Tabulated density of states near the Fermi level and substitution energy for point defects in crystals that contain tin

Here we turn to 7 point defects in crystals that contain tin. Their density of states near the Fermi level and substitution energy, as listed in the table, come from calculations with PBE performed in VASP.

```
crystal	crystal structure	defect	DOS within 0.4 eV of the Fermi level (states/eV per atom)	substitution energy (eV)
Ge5Sn	P3m1	Ga-doped, cell of 24 atoms	0.12	-0.25
Ge3Sn	P3m1	Ga-doped, cell of 36 atoms	0.14	0.05
SiSn	Pmma	Sb-doped, cell of 32 atoms	0.17	0.42
Rb4Au7Sn2	R-3m	Cs-doped, cell of 26 atoms	0.27	-0.04
Ag6SnSb	Pmm2	Zn-doped, cell of 32 atoms	0.28	0.07
Sr4Sn2BiSbP4	I4mm	Ba-doped, cell of 24 atoms	0.32	0.10
Ni2CuSn	Amm2	Ge-doped, cell of 32 atoms	0.61	-0.05
```

Across these crystals, substitution energy and density of states near the Fermi level appear to vary independently of one another.

Here the defects carry no charge, and the energies assume that atoms are exchanged with the pure elements.